## Computed work function and surface energy for a set of films that contain germanium

The table below lists the work function and surface energy of 12 films that contain germanium. All values were calculated with PBE in VASP 6.6.1.

```
crystal	crystal structure	film	work function (eV)	surface energy (J/m²)
Pd4Pt2Si2Ge(110)	Amm2	6.9 Å	4.7	1.3
NiIrGe2(100)	Pmn2_1	5.4 Å	4.6	1.5
Ni2SiGe(010)	Pmn2_1	16.0 Å	4.6	1.6
NiRuGe2(110)	P4/mmm	8.6 Å	4.6	0.7
TiGe(0001)	P6_3/mmc	12.7 Å	4.5	1.2
NiRuSiGe(001)	P2_1/m	12.9 Å	4.5	1.4
SrRh2Ge2(101)	I4/mmm	3.9 Å	4.4	1.2
Si2Ge2SnC(010)	Imm2	3.9 Å	4.4	0.7
CrMoSiGe(001)	P2_1	14.5 Å	4.2	2.2
TiMoGe2(010)	P-6m2	6.1 Å	3.8	1.6
SrHfRu2Ge2(100)	Pmn2_1	8.8 Å	3.3	1.1
YGe(110)	Cmcm	12.0 Å	2.5	1.5
```

It is useful to divide the table into two groups. For the 3 crystals that contain ruthenium, the mean surface energy is 1.1 J/m². For the other crystals it is 1.4 J/m². We find no clear connection between surface energy and work function among these crystals.